Comparing crystals of space group R-3m that contain sulfur by Young's modulus, minimum direct gap, elastic constant C33 and transverse speed of sound

None of the numbers below were measured. The Young's modulus, minimum direct gap, elastic constant C33 and transverse speed of sound of these 15 crystals of space group R-3m that contain sulfur were calculated with PBE in VASP.

```json
[
  {"crystal": "CdPb3S4", "Young's modulus (GPa)": 59, "minimum direct gap (eV)": 0.719, "C33 (GPa)": 85.17, "transverse speed of sound (km/s)": 1.8},
  {"crystal": "PtPb3S8", "Young's modulus (GPa)": 45, "minimum direct gap (eV)": 0.284, "C33 (GPa)": 77.07, "transverse speed of sound (km/s)": 1.8},
  {"crystal": "Pb2TeS", "Young's modulus (GPa)": 65, "minimum direct gap (eV)": 0.676, "C33 (GPa)": 65.39, "transverse speed of sound (km/s)": 1.8},
  {"crystal": "Pb2SeS", "Young's modulus (GPa)": 72, "minimum direct gap (eV)": 0.466, "C33 (GPa)": 74.27, "transverse speed of sound (km/s)": 1.9},
  {"crystal": "Hf3PtS8", "Young's modulus (GPa)": 63, "minimum direct gap (eV)": 0.756, "C33 (GPa)": 73.80, "transverse speed of sound (km/s)": 2.0},
  {"crystal": "KBiS2", "Young's modulus (GPa)": 57, "minimum direct gap (eV)": 1.772, "C33 (GPa)": 60.62, "transverse speed of sound (km/s)": 2.2},
  {"crystal": "Zr3PtS8", "Young's modulus (GPa)": 56, "minimum direct gap (eV)": 0.713, "C33 (GPa)": 65.30, "transverse speed of sound (km/s)": 2.3},
  {"crystal": "PtSn3S8", "Young's modulus (GPa)": 65, "minimum direct gap (eV)": 1.095, "C33 (GPa)": 97.17, "transverse speed of sound (km/s)": 2.4},
  {"crystal": "Ti3PtS8", "Young's modulus (GPa)": 64, "minimum direct gap (eV)": 0.162, "C33 (GPa)": 73.01, "transverse speed of sound (km/s)": 2.5},
  {"crystal": "BaMgS2", "Young's modulus (GPa)": 60, "minimum direct gap (eV)": 2.530, "C33 (GPa)": 98.25, "transverse speed of sound (km/s)": 2.5},
  {"crystal": "KSbS2", "Young's modulus (GPa)": 60, "minimum direct gap (eV)": 1.403, "C33 (GPa)": 66.00, "transverse speed of sound (km/s)": 2.6},
  {"crystal": "LiYS2", "Young's modulus (GPa)": 71, "minimum direct gap (eV)": 2.959, "C33 (GPa)": 73.53, "transverse speed of sound (km/s)": 3.0},
  {"crystal": "KYS2", "Young's modulus (GPa)": 69, "minimum direct gap (eV)": 3.040, "C33 (GPa)": 72.51, "transverse speed of sound (km/s)": 3.0},
  {"crystal": "NaYS2", "Young's modulus (GPa)": 73, "minimum direct gap (eV)": 3.105, "C33 (GPa)": 66.96, "transverse speed of sound (km/s)": 3.0},
  {"crystal": "CsS2O6", "Young's modulus (GPa)": 158, "minimum direct gap (eV)": 0.813, "C33 (GPa)": 230.74, "transverse speed of sound (km/s)": 3.6}
]
```

There is a clear tendency here for a higher transverse speed of sound to come with a larger minimum direct gap. The trend does not hold for Ti3PtS8 and CdPb3S4. With 2.5 km/s against 1.8 km/s, Ti3PtS8 is the one whose transverse speed of sound is higher, but its minimum direct gap is smaller (0.162 eV against 0.719 eV). NaYS2 has the largest minimum direct gap in the table, at 3.105 eV, and Ti3PtS8 the smallest, at 0.162 eV. The series Ti3PtS8 0.162 eV, Zr3PtS8 0.713 eV, Hf3PtS8 0.756 eV changes just one element, moving down a group, and the minimum direct gap increases at every step.